Below are 8 crystals of space group P2/c. Their band gap, volume per atom and formation energy were computed at the LDA level with GPAW 26.7.0.

| crystal | band gap (eV) | volume per atom (Å³) | formation energy (eV/atom) |
|---|---|---|---|
| YTaO4 | 4.01 | 11.653 | -3.6713 |
| ScNbO4 | 3.65 | 11.081 | -3.4991 |
| NbAlO4 | 3.39 | 9.723 | -3.2266 |
| NbInO4 | 3.38 | 11.601 | -2.6297 |
| NbGaO4 | 3.20 | 10.371 | -2.7180 |
| SrLaSi4 | 0.00 | 21.053 | -0.5814 |
| TiVSi4 | 0.00 | 12.877 | -0.5988 |
| GeSn | 0.00 | 21.960 | 0.1067 |

Of all the crystals, GeSn has the highest formation energy, with 0.1067 eV/atom. At the other end stands YTaO4, with -3.6713 eV/atom. Next we compare the band gap with the formation energy. Crystals with a larger band gap mostly have a lower formation energy. An exception to the trend: NbInO4 has a larger band gap than NbGaO4 (3.38 eV against 3.20 eV), but a higher formation energy (-2.6297 eV/atom against -2.7180 eV/atom). The mean formation energy depends on the group. It is -3.1489 eV/atom for the 5 crystals that contain oxygen. It is -0.3578 eV/atom for those that do not. Look at NbAlO4 -3.2266 eV/atom, NbGaO4 -2.7180 eV/atom, NbInO4 -2.6297 eV/atom. The crystals differ only in one element, which descends its group. The formation energy increases throughout. Volumes from LDA tend to be a little smaller than measured ones. As a result, the densities come out slightly high.